### Data on effective hole mass, mean nearest-neighbour distance and minimum direct gap for crystals that contain lead

Calculations with PBE in CP2K 2026.2 give the effective hole mass, mean nearest-neighbour distance and minimum direct gap of 12 crystals that contain lead, collected in the table.

| crystal | hole mass (mₑ) | mean nearest-neighbour distance (Å) | minimum direct gap (eV) |
|---|---|---|---|
| ZrSn2Pb3O9 (Amm2) | 1.13 | 2.14 | 2.0 |
| BaHgPbSe3 (P-6) | 0.89 | 2.95 | 1.0 |
| CdPbTe2 (R3m) | 0.49 | 2.95 | 1.3 |
| Ca2PbCl6 (P-3m1) | 1.30 | 2.92 | 4.1 |
| PbCl2 (rutile) | 1.66 | 2.93 | 3.2 |
| NbGaPb2O6 (Amm2) | 0.57 | 2.05 | 2.3 |
| CdPbSe2 (P3m1) | 0.65 | 2.77 | 1.5 |
| Si3Pb2C5 (R3m) | 0.44 | 1.97 | 1.1 |
| GePbTeS (Pmmn) | 0.09 | 2.89 | 0.3 |
| CdPb5Te6 (C2/m) | 0.18 | 3.20 | 0.9 |
| Mg2PbSe2S (P-3m1) | 0.38 | 2.81 | 1.4 |
| ZnPbTe2 (R3m) | 0.37 | 2.81 | 1.2 |

The effective hole mass spans from 0.09 mₑ for GePbTeS to 1.66 mₑ for PbCl2. Crystals with a larger effective hole mass tend to have a larger minimum direct gap as well. Compared with Mg2PbSe2S, BaHgPbSe3 has a larger effective hole mass, 0.89 mₑ against 0.38 mₑ, and nevertheless a smaller minimum direct gap, 1.0 eV against 1.4 eV. A mean effective hole mass of 0.28 mₑ is found for the 4 crystals that contain tellurium, against 0.88 mₑ for all others.